**Crystals that contain tellurium, degree of spin polarisation near the Fermi level, density of states near the Fermi level and net spin moment per atom**

Table of degree of spin polarisation near the Fermi level, density of states near the Fermi level and net spin moment per atom, calculated with optB88-vdW in SIESTA 5.4.2, covering 6 crystals that contain tellurium. Before these runs the structures were relaxed with a different method, rev-vdW-DF2. The mean atomic mass needs no calculation beyond the formula.

\begin{tabular}{lrrrr}
\hline
crystal & degree of spin polarisation (\%) & DOS within 0.2 eV of the Fermi level (states/eV per atom) & mean atomic mass (u) & net moment per atom (μB) \\
\hline
FeBiSbTe4 (R3m) & 70.02 & 0.7 & 128 & 0.559 \\
CoSb2Te4 (R-3m) & 13.98 & 0.6 & 116 & 0.097 \\
ReMoTe4 (P-6m2) & 17.21 & 0.6 & 132 & 0.071 \\
CrTe2 (P-3m1) & 44.52 & 0.5 & 102 & 0.814 \\
Cr2PtTe4Se2 (P3m1) & 37.84 & 0.4 & 107 & 0.578 \\
VWTe3Se (P3m1) & 47.32 & 0.3 & 116 & 0.137 \\
\hline
\end{tabular}

On the whole, crystals with a larger net spin moment per atom have a lower mean atomic mass, though not without exception. FeBiSbTe4 goes against this: its net spin moment per atom is larger than that of CoSb2Te4 (0.559 μB against 0.097 μB), yet its mean atomic mass of 128 u is higher than the 116 u of CoSb2Te4. The largest net spin moment per atom in the table is that of CrTe2 (0.814 μB), the smallest that of ReMoTe4 (0.071 μB).